### Maximum atomic spin moment and gap between filled and empty levels across a set of point defects in crystals that contain lithium

In the following table, 11 point defects in crystals that contain lithium are compared by their maximum atomic spin moment and gap between filled and empty levels. These values come from calculations with PBE in Quantum ESPRESSO. For the relaxation of the crystal structures, PBEsol was used, a different method from the one behind these values.

```json
[
  {"crystal": "LiNbO3", "crystal structure": "R-3", "defect": "Hf-doped, cell of 40 atoms", "max. spin moment of an atom (μB)": 0.08, "gap between filled and empty levels (eV)": 0.00},
  {"crystal": "LiNbF6", "crystal structure": "R-3", "defect": "Li vacancy, cell of 31 atoms", "max. spin moment of an atom (μB)": 0.09, "gap between filled and empty levels (eV)": 0.00},
  {"crystal": "LiAlO2", "crystal structure": "P4_12_12", "defect": "Li vacancy, cell of 31 atoms", "max. spin moment of an atom (μB)": 0.14, "gap between filled and empty levels (eV)": 0.00},
  {"crystal": "BaLi2MgAsPO8", "crystal structure": "P3", "defect": "16.7% Hg", "max. spin moment of an atom (μB)": 0.18, "gap between filled and empty levels (eV)": 0.13},
  {"crystal": "NaLiTa2O6", "crystal structure": "R3", "defect": "Ta vacancy (site 1 of 2), cell of 39 atoms", "max. spin moment of an atom (μB)": 0.26, "gap between filled and empty levels (eV)": 0.91},
  {"crystal": "LiCl", "crystal structure": "rock salt", "defect": "H interstitial, cell of 33 atoms", "max. spin moment of an atom (μB)": 0.55, "gap between filled and empty levels (eV)": 1.77},
  {"crystal": "LiIO3", "crystal structure": "P6_3", "defect": "16.7% N", "max. spin moment of an atom (μB)": 0.58, "gap between filled and empty levels (eV)": 0.42},
  {"crystal": "LiBO2", "crystal structure": "P2_1/c", "defect": "B vacancy, cell of 31 atoms", "max. spin moment of an atom (μB)": 0.64, "gap between filled and empty levels (eV)": 0.10},
  {"crystal": "LiIn2CuSe4", "crystal structure": "I-4", "defect": "25% Ti", "max. spin moment of an atom (μB)": 0.66, "gap between filled and empty levels (eV)": 0.00},
  {"crystal": "Li2TaSbO6", "crystal structure": "R3", "defect": "Sb vacancy, cell of 39 atoms", "max. spin moment of an atom (μB)": 0.81, "gap between filled and empty levels (eV)": 0.00},
  {"crystal": "LiTaO3", "crystal structure": "R3c", "defect": "Ru-doped, cell of 40 atoms", "max. spin moment of an atom (μB)": 1.40, "gap between filled and empty levels (eV)": 0.76}
]
```

Comparing the gap between filled and empty levels with the maximum atomic spin moment does not show a clear pattern in this table.